Poisson's ratio, longitudinal speed of sound and Young's modulus for a set of crystals of three elements

We calculated the Poisson's ratio, longitudinal speed of sound and Young's modulus of 8 crystals of three elements with Stillinger-Weber, using LAMMPS. The results are given in the table. Mean atomic masses are taken from the formulas, not from the calculations.

| crystal | structure | Poisson's ratio | mean atomic mass (u) | longitudinal speed of sound (km/s) | Young's modulus (GPa) |
|---|---|---|---|---|---|
| Zn4CdS5 | I-4m2 | 0.344 | 53.4 | 5.07 | 70.31 |
| Zn2TeSe | Pmc2_1 | 0.313 | 84.3 | 4.62 | 83.39 |
| Zn5Te3Se2 | I-4m2 | 0.318 | 86.8 | 4.45 | 76.52 |
| Zn6Te5Se | C2 | 0.325 | 92.4 | 4.03 | 62.71 |
| Cd3Te2Se | Imm2 | 0.286 | 111.9 | 3.61 | 58.85 |
| Zn3Hg2Te5 | I-4m2 | 0.338 | 123.5 | 3.25 | 46.79 |
| Hg5TeSe4 | I-4m2 | 0.342 | 144.6 | 2.96 | 46.23 |
| Hg3Te2S | I-4m2 | 0.351 | 148.2 | 2.96 | 43.71 |

The highest Young's modulus in the table is that of Zn2TeSe, 83.39 GPa. The lowest is that of Hg3Te2S, 43.71 GPa. Where the Young's modulus is higher, the mean atomic mass is usually lower.

For Zn2TeSe and Zn4CdS5 the order is not as expected. Zn2TeSe has a higher Young's modulus (83.39 GPa against 70.31 GPa) and a higher mean atomic mass (84.3 u against 53.4 u). The 3 crystals that contain mercury have a mean Young's modulus of 45.58 GPa. The others have a mean of 70.36 GPa.